We ran PET-OMat-S calculations in UPET for 8 crystals of space group Pmm2 that contain silver. The table shows the resulting mean nearest-neighbour distance, formation energy and minimum optical phonon frequency.

```
crystal     mean nearest-neighbour distance (Å)  formation energy (eV/atom)  min. optical phonon at Γ (cm⁻¹)
Cu2AgRh                                    2.64                       0.166                            88.65
Ag5AuSn2                                   2.96                      −0.047                            34.37
Zr3Cd2Ag3                                  3.00                       0.044                           −55.72
Ag2Pt2WMo3                                 2.74                       0.150                            55.96
Co2NiAg                                    2.50                       0.308                            97.12
CoAg2Au                                    2.80                       0.237                            61.23
Zr3Zn2Ag3                                  2.90                      −0.001                           −51.67
Al5Ag2IrRu                                 2.54                       0.109                          −148.93
```

As a rule, a higher formation energy comes with a higher minimum optical phonon frequency. There may be exceptions. The trend is not strict. For Al5Ag2IrRu the formation energy is 0.109 eV/atom, for Ag5AuSn2 it is −0.047 eV/atom. So Al5Ag2IrRu has the higher formation energy. But the minimum optical phonon frequency of Al5Ag2IrRu (−148.93 cm⁻¹) is lower than that of Ag5AuSn2 (34.37 cm⁻¹). The formation energy spans from −0.047 eV/atom for Ag5AuSn2 to 0.308 eV/atom for Co2NiAg. Check the table for negative frequencies. Each one is an imaginary frequency. When you find one, the structure is not stable in this form.